Computed band gap and mean nearest-neighbour distance across crystals of four elements

Calculations with PBEsol in ABINIT 10.8.3 gave the band gap and mean nearest-neighbour distance shown here. The set covers 8 crystals of four elements.

| crystal | structure | band gap (eV) | mean nearest-neighbour distance (Å) |
|---|---|---|---|
| In4Sb2AsP | P3m1 | 0.0 | 2.671 |
| TiAg4Se2S2 | Fmm2 | 1.0 | 2.433 |
| Mg2Cd2SeS3 | P3m1 | 1.2 | 2.498 |
| ZnBeTeSe | R3m | 1.4 | 2.325 |
| CaMoSnO6 | P312 | 2.0 | 1.992 |
| Sr2LiReO6 | I4/m | 2.1 | 2.029 |
| YAl2GaO6 | R32 | 2.7 | 1.897 |
| Li2TiMoO6 | R3 | 3.2 | 1.874 |

Of all entries, In4Sb2AsP shows the largest mean nearest-neighbour distance, 2.671 Å. At the other end is Li2TiMoO6, with 1.874 Å. In most cases, where the mean nearest-neighbour distance is larger, the band gap is smaller. The trend fails for Mg2Cd2SeS3 against TiAg4Se2S2. Mean nearest-neighbour distance: 2.498 Å and 2.433 Å. Band gap: 1.2 eV and 1.0 eV. The band gap of Mg2Cd2SeS3 is larger despite the larger mean nearest-neighbour distance.